Below are the density and volume per atom of 8 elemental crystals. They were calculated with BLYP+D3. The program was VASP 6.6.1.

| crystal | density (g/cm³) | volume per atom (Å³) |
|---|---|---|
| Ca (bcc) | 1.6 | 41.93 |
| Mg (hcp) | 1.8 | 21.83 |
| Si (diamond) | 2.2 | 20.98 |
| Si (P6/mmm) | 3.0 | 15.68 |
| C (P6_3/mmc) | 3.5 | 5.76 |
| Fe (bcc) | 8.3 | 11.12 |
| Pt (fcc) | 21.0 | 15.41 |
| Os (hcp) | 22.0 | 14.37 |

Crystals with a higher density mostly have a smaller volume per atom. Pt and C go against this tendency. The density of Pt is higher, at 21.0 g/cm³ against 3.5 g/cm³. Yet its volume per atom is larger, at 15.41 Å³ against 5.76 Å³.

The volume per atom of Pt exceeds that of C. Even so, Pt has the higher density. Its atoms are heavier on average: 195.08 u compared with 12.01 u. Density is mean atomic mass divided by volume per atom. The heavier atoms therefore account for the result. The volume per atom ranges from 5.76 Å³ for C to 41.93 Å³ for Ca.